Here we look at 10 films with (0001) faces. Their maximum atomic spin moment and surface energy were calculated in GPAW with PBE, and the table below shows the results.

| crystal | crystal structure | film | max. spin moment of an atom (μB) | surface energy (J/m²) |
|---|---|---|---|---|
| GaRu3(0001) | P6_3/mmc | 8.7 Å | 0.33 | 1.643 |
| Co(0001) | P6_3/mmc | 4.0 Å | 1.77 | 2.073 |
| TiNiO3(0001) | R-3 | 9.2 Å | 1.57 | 0.732 |
| VSi2(0001) | P6_422 | 6.4 Å | 1.06 | 2.083 |
| Co2Ru(0001) | CdI2 type | 18.7 Å | 1.62 | 2.316 |
| FeCo2(0001) | CdI2 type | 12.3 Å | 2.49 | 2.247 |
| Ni(0001) | hcp | 4.1 Å | 0.73 | 1.821 |
| Co3Ir(0001) | P6_3/mmc | 4.1 Å | 1.83 | 2.072 |
| Mn3Ge(0001) | P6_3/mmc | 6.3 Å | 2.25 | 1.861 |
| Mn3Sn(0001) | P6_3/mmc | 4.3 Å | 3.11 | 1.470 |

Of all the crystals here, Mn3Sn(0001) has the largest maximum atomic spin moment (3.11 μB), while GaRu3(0001) has the smallest (0.33 μB). The surface energy and the maximum atomic spin moment do not appear to be related in any clear way for these crystals.